**Values of change in volume per atom, distance to the site's neighbours and substitution energy for a set of lutetium-doped crystals**

We look at 7 lutetium-doped crystals in this table. The columns hold the change in volume per atom, distance to the site's neighbours and substitution energy. Every value was calculated with the unnamed code using r2SCAN.

| crystal | crystal structure | defect | change in volume (%) | mean distance to neighbours (Å) | substitution energy (eV) |
|---|---|---|---|---|---|
| TiO2 | P4_2/mnm | Lu-doped, cell of 24 atoms | 4.990 | 2.1576 | 1.676 |
| CaCdC2O6 | R-3 | Lu-doped, cell of 40 atoms | 1.155 | 2.2327 | 1.185 |
| NbN | WC type | Lu-doped, cell of 36 atoms | 0.918 | 2.3024 | 0.733 |
| TiN | rock salt | Lu-doped, cell of 32 atoms | 2.327 | 2.2075 | 0.559 |
| InP | zinc blende | Lu-doped, cell of 32 atoms | 0.870 | 2.6359 | -1.427 |
| Cu2ZnSnS4 | I-4 | Lu-doped, cell of 32 atoms | 0.633 | 2.5309 | -3.190 |
| IrO2 | P4_2/mnm | Lu-doped, cell of 24 atoms | 3.596 | 2.1179 | -5.959 |

Now compare change in volume per atom and distance to the site's neighbours. Crystals with a larger change in volume per atom mostly have a smaller distance to the site's neighbours. This is a tendency, not a strict rule. Not every pair follows the trend. For Lu-doped TiO2 the change in volume per atom is 4.990 % and the distance to the site's neighbours is 2.1576 Å. For Lu-doped IrO2 they are 3.596 % and 2.1179 Å. So Lu-doped TiO2 has the larger change in volume per atom, but its distance to the site's neighbours is larger. Look at the 3 crystals that contain oxygen. On average their change in volume per atom is 3.247 %. For all the others it is 1.187 %.

The defects are neutral. Their energies are for atoms exchanged with the pure elements.